Collected below are the band gaps of 10 crystals of space group Pm-3m that contain selenium, obtained from PBE calculations carried out with FLEUR MaX-R8.1. Geometries were taken from an earlier relaxation with PBEsol. Unlike the other columns, the mean atomic mass requires no calculation, since it is fixed by the formula.

```
crystal   mean atomic mass (u)  band gap (eV)
GePb3Se4                126.26          0.000
Sn3PbSe4                109.90          0.000
MgZn3Se4                 67.04          0.000
Te3Se5                   97.21          0.000
Sn4Te3Se                117.08          0.000
Mn4Te3Se                 85.19          0.335
Sr4Se3O                  75.42          1.874
Sr4SeO3                  59.68          2.557
Li8Se3S                  27.04          2.958
Li8SeS3                  19.22          3.080
```

Averaged over the 3 crystals that contain tellurium, the band gap is 0.112 eV, whereas the others average 1.496 eV. Broadly speaking, band gap and mean atomic mass move in opposite directions: the crystals whose band gap is larger mostly show a lower mean atomic mass. A comparison of Mn4Te3Se with MgZn3Se4 runs the other way. With 0.335 eV against 0.000 eV, the band gap of Mn4Te3Se is larger, while its mean atomic mass, 85.19 u against 67.04 u, is higher.